The formation energy and volume per atom of the 10 crystals that contain zirconium in the following table are calculated values, obtained with LDA as implemented in VASP. Unlike the other columns, the mean atomic mass is derived from the formula rather than calculated.

| crystal | formation energy (eV/atom) | volume per atom (Å³) | mean atomic mass (u) |
|---|---|---|---|
| Zr2Au (I4/mmm) | −0.444 | 20.06 | 126.47 |
| Ba6ZrSnO2 (P4/mmm) | −1.094 | 30.79 | 106.59 |
| Zr2Ni2SiGe (Pmn2_1) | −0.936 | 14.61 | 66.76 |
| ZrTiPb2O6 (Pmm2) | −2.746 | 13.20 | 64.95 |
| Zr2CN (C2/m) | −1.446 | 12.09 | 52.12 |
| ZrHfGe2O6 (P4/mmm) | −2.432 | 13.24 | 51.10 |
| Sr2LaZrO6 (Fm-3m) | −3.155 | 15.76 | 50.14 |
| Sr2ZrTiO6 (Amm2) | −3.610 | 12.82 | 41.03 |
| Sr3ZrTi2O9 (Cmmm) | −3.604 | 12.29 | 39.59 |
| Ca2ZrTiO6 (I4/m) | −3.611 | 11.70 | 31.52 |

The volume per atom and the mean atomic mass tend to rise together: where the volume per atom is larger, the mean atomic mass is mostly higher too. The tendency does not hold for every pair. Sr2LaZrO6 has the larger volume per atom (15.76 Å³ against 13.20 Å³ for ZrTiPb2O6), yet its mean atomic mass of 50.14 u is lower than that of ZrTiPb2O6, at 64.95 u. Among the 4 crystals that contain titanium, the volume per atom averages 12.50 Å³, whereas the others give a mean of 17.76 Å³.